This table holds calculated values, not measured ones: the minimum direct gaps of 8 crystals of two elements, obtained with RPBE+D3 in PySCF 2.15.1. All structures come from an earlier relaxation with PBEsol. The column for mean atomic mass needs no calculation. It follows from the formula of each crystal.

```
crystal    structure  mean atomic mass (u)  minimum direct gap (eV)
CaF2        fluorite                  26.0                    8.083
CsCl       CsCl type                  84.2                    5.748
CsCl       rock salt                  84.2                    5.394
CsCl     zinc blende                  84.2                    4.689
CsCl        P6_3/mmc                  84.2                    4.647
Si3N4         P6_3/m                  20.0                    4.556
Si3N4          I-43d                  20.0                    4.393
Si3N4          Fd-3m                  20.0                    3.471
```

As a tendency, the mean atomic mass and the minimum direct gap rise together in this table. CsCl (zinc blende) and CaF2 go against this: with 84.2 u against 26.0 u, CsCl (zinc blende) has the higher mean atomic mass, while its minimum direct gap (4.689 eV) is smaller than that of CaF2 (8.083 eV). Averaged over the 3 crystals that contain silicon, the minimum direct gap is 4.140 eV, compared with 5.712 eV for the remaining crystals.